Calculated with MACE-MPA-0 in MACE 0.3.16, the bulk modulus, maximum zone-centre phonon frequency without LO shift and Young's modulus of 12 crystals that contain gallium are listed here. The mean atomic masses are fixed by the formulas and were not calculated.

| crystal | structure | mean atomic mass (u) | bulk modulus (GPa) | max. phonon at Γ, no LO shift (cm⁻¹) | Young's modulus (GPa) |
|---|---|---|---|---|---|
| TaNbGa2Fe4 | R-3m | 80 | 218.3 | 249.08 | 261 |
| Y2AlGa2N5 | R-3m | 41 | 175.4 | 618.30 | 172 |
| LuGaO3 | C2/m | 59 | 132.2 | 675.24 | 155 |
| Al2Ga2Pd7 | P-6m2 | 85 | 130.3 | 302.79 | 48 |
| Ga2In3AsN4 | R3m | 61 | 96.6 | 566.18 | 108 |
| Al2GaInS6 | P-6m2 | 43 | 80.1 | 459.22 | 52 |
| GaInS3 | R32 | 56 | 79.9 | 322.39 | 58 |
| AlGa4Sb5 | I-4 | 91 | 50.1 | 280.93 | 66 |
| Ga2In2Sb3P | R3m | 96 | 46.1 | 296.13 | 55 |
| AlGaIn2Sb4 | P-4m2 | 102 | 45.4 | 282.32 | 54 |
| Al3GaIn3Sb7 | R3m | 96 | 45.2 | 282.81 | 54 |
| GaCd2CuSe4 | Cm | 84 | 43.8 | 212.03 | 41 |

Crystals with a higher Young's modulus mostly have a higher bulk modulus as well. An exception is AlGa4Sb5. Its Young's modulus, 66 GPa, is higher than that of Al2Ga2Pd7, 48 GPa, but its bulk modulus, 50.1 GPa, is lower than the 130.3 GPa of Al2Ga2Pd7. Bulk modulus ranges from 43.8 GPa for GaCd2CuSe4 to 218.3 GPa for TaNbGa2Fe4. The 4 crystals that contain antimony have a mean bulk modulus of 46.7 GPa, the others one of 119.6 GPa.